Record of minimum direct gaps for crystals that contain oxygen

Runs in PySCF with B3PW91 gave the minimum direct gaps of the 9 crystals that contain oxygen listed in the table. The calculations started from structures already relaxed with PBEsol. The mean atomic mass was added from the formula and did not come from the calculations.

```
crystal           structure  minimum direct gap (eV)  mean atomic mass (u)
SiO2                 rutile                    7.534                    20
TiGeO3                 P4mm                    4.309                    34
KNbO3      cubic perovskite                    3.753                    36
ScGaCu2O4             P-3m1                    3.675                    38
HfTiO4                 Cmmm                    4.038                    48
SrO               NiAs type                    5.092                    52
WO3                  P4/nmm                    1.940                    58
SrHfO3     cubic perovskite                    6.141                    63
BaO               NiAs type                    4.010                    77
```

Of the crystals in the table, SiO2 had the largest minimum direct gap (7.534 eV) and WO3 the smallest minimum direct gap (1.940 eV). In this table, knowing the minimum direct gap of a crystal said little about its mean atomic mass. The mean atomic mass of HfTiO4 (48 u) differed clearly from that of BaO (77 u), even though their minimum direct gap was nearly equal (4.038 eV and 4.010 eV).